# Ionisation energy, minimum direct gap and electron affinity of films that contain strontium, calculated values

For 10 films that contain strontium, the ionisation energy, minimum direct gap and electron affinity were computed with PBE in Quantum ESPRESSO. The table shows them. These values rest on structures relaxed with PBEsol.

```
crystal,crystal structure,film,ionisation energy (eV),minimum direct gap (eV),electron affinity (eV)
SrTe(110),rock salt,18.7 Å,4.144,1.48,2.7
Sr2MgH6(10-10),–,"9 Å, H at the surface",2.835,1.57,1.3
Sr2MgH5I(10-10),–,"9 Å, I at the surface",5.121,2.05,3.1
Sr4H7F(001),–,"14 Å, F at the surface",4.134,2.97,1.2
SrH2(001),–,"14 Å, H at the surface",4.199,2.99,1.2
BaSrI2F2(11-20),R-3m,8.5 Å,5.627,3.41,2.3
Sr4H7Br(001),–,"14 Å, Br at the surface",5.905,3.50,2.6
Sr4H7Cl(001),–,"14 Å, Cl at the surface",5.599,3.51,2.3
SrZrO3(100),Pnma,11.6 Å,5.861,3.67,2.2
SrF2(111),fluorite,16.6 Å,7.727,6.55,1.3
```

The ionisation energy is highest for SrF2(111) (7.727 eV) and lowest for Sr2MgH6(10-10) (2.835 eV). On the whole, the minimum direct gap is larger where the ionisation energy is higher. SrTe(110) and Sr2MgH6(10-10) go against this. The ionisation energy of SrTe(110) is higher (4.144 eV against 2.835 eV), but its minimum direct gap is smaller (1.48 eV against 1.57 eV).